For 9 tungsten vacancies in crystals that contain sulfur, the outward shift of the neighbours and maximum shift of a host atom were calculated in VASP at the rev-vdW-DF2 level and are listed in the table.

```json
[
  {"crystal": "WMoSe3S", "crystal structure": "P3m1", "defect": "W vacancy, cell of 23 atoms", "mean outward shift of neighbours (Å)": -0.04, "max. shift of a host atom (Å)": 0.050},
  {"crystal": "WS2", "crystal structure": "P6_3/mmc", "defect": "W vacancy, cell of 23 atoms", "mean outward shift of neighbours (Å)": 0.01, "max. shift of a host atom (Å)": 0.079},
  {"crystal": "W3MoS8", "crystal structure": "Pmm2", "defect": "W vacancy (site 3 of 3), cell of 23 atoms", "mean outward shift of neighbours (Å)": 0.01, "max. shift of a host atom (Å)": 0.079},
  {"crystal": "WSeS", "crystal structure": "P-6m2", "defect": "W vacancy (next to 6 S), cell of 23 atoms", "mean outward shift of neighbours (Å)": 0.03, "max. shift of a host atom (Å)": 0.084},
  {"crystal": "TaWS4", "crystal structure": "P-6m2", "defect": "W vacancy, cell of 23 atoms", "mean outward shift of neighbours (Å)": 0.04, "max. shift of a host atom (Å)": 0.086},
  {"crystal": "NbW2MoS8", "crystal structure": "Pmm2", "defect": "W vacancy (site 1 of 2), cell of 23 atoms", "mean outward shift of neighbours (Å)": 0.03, "max. shift of a host atom (Å)": 0.095},
  {"crystal": "NbWTeS3", "crystal structure": "P3m1", "defect": "W vacancy, +0.8% biaxial strain in the (0001) plane, cell of 23 atoms", "mean outward shift of neighbours (Å)": -0.01, "max. shift of a host atom (Å)": 0.272},
  {"crystal": "W2TeSeS2", "crystal structure": "P3m1", "defect": "W vacancy (next to 3 S and 3 Te), cell of 23 atoms", "mean outward shift of neighbours (Å)": -0.02, "max. shift of a host atom (Å)": 0.336},
  {"crystal": "W2Te2SeS", "crystal structure": "P3m1", "defect": "W vacancy (next to 3 S and 3 Te), cell of 23 atoms", "mean outward shift of neighbours (Å)": -0.01, "max. shift of a host atom (Å)": 0.342}
]
```

Across the table the outward shift of the neighbours ranges from -0.04 Å for the W vacancy in WMoSe3S to 0.04 Å for the W vacancy in TaWS4. We see no clear link between the maximum shift of a host atom and the outward shift of the neighbours among these crystals. Averaged over the 3 crystals that contain tellurium, the outward shift of the neighbours is -0.01 Å. For the rest it is 0.01 Å.